# Computed density, formation energy and lattice parameter a of crystals of space group I-42m that contain arsenic

Calculations with PET-OMat-S in UPET gave the density, formation energy and lattice parameter a of 9 crystals of space group I-42m that contain arsenic, which are listed in the table. The column of mean atomic mass was derived from the chemical formula alone and was not calculated.

```
crystal      density (g/cm³)  formation energy (eV/atom)   a (Å)  mean atomic mass (u)
B4AsP3                 3.571                     -0.3114  4.6146                    26
Al4As3P                3.306                     -0.5151  5.6747                    45
Ga4As3P                4.816                     -0.3501  5.6918                    67
Au3AsSe4               7.693                      0.0351  5.9805                   123
Na4Zn3HgAs4            4.975                     -0.3362  6.0482                    66
In4As3P                5.149                     -0.2304  6.1330                    89
In4SbAsP2              5.034                     -0.1748  6.1768                    90
Na4ZnHg3As4            6.112                     -0.2114  6.2940                    88
In2SbAs                5.370                     -0.1615  6.4156                   107
```

The lattice parameter a was largest for In2SbAs and smallest for B4AsP3, with values of 6.4156 Å and 4.6146 Å. A higher density tended to go with a larger lattice parameter a in this table.

Au3AsSe4 and In4SbAsP2 did not fit this. The density of Au3AsSe4 was higher (7.693 g/cm³ against 5.034 g/cm³), but its lattice parameter a, 5.9805 Å, was smaller than the 6.1768 Å of In4SbAsP2. The mean lattice parameter a was 5.6582 Å for the 5 crystals that contain phosphorus and 6.1846 Å for the rest. The series Al4As3P 5.6747 Å, Ga4As3P 5.6918 Å, In4As3P 6.1330 Å differed in only one element, taken from successive rows of one group, and its lattice parameter a increased step by step.